# Calculated elastic constant C13 and density of crystals that contain sulfur

The table below lists the elastic constant C13 and density of 11 crystals that contain sulfur, all calculated with HSE06 in VASP.

```
crystal  structure  C13 (GPa)  density (g/cm³)
ScCdPS         R3m         49              3.6
AlCdPS         R3m         45              3.7
AgGaS2        P3m1         47              5.3
ScCuS2        R-3m         52              3.3
Ga2SiS       I-42d         52              3.8
ZrSiS4    I4_1/amd         63              3.3
AlAgS2        P3m1         47              4.5
InCdPS         R3m         40              4.7
Cd2TeS       I-42d         42              5.3
Al4CSN2      I-42m        123              3.0
MgCdS2       P-4m2         52              3.5
```

The data suggest that the density tends to decrease as the elastic constant C13 increases, even if not every crystal follows this. One exception concerns Ga2SiS and ScCdPS. The elastic constant C13 is higher for Ga2SiS (52 GPa) than for ScCdPS (49 GPa), while the density of Ga2SiS, at 3.8 g/cm³, is higher than that of ScCdPS, at 3.6 g/cm³. The mean elastic constant C13 is 72 GPa for the 3 crystals that contain aluminium and 50 GPa for all the others.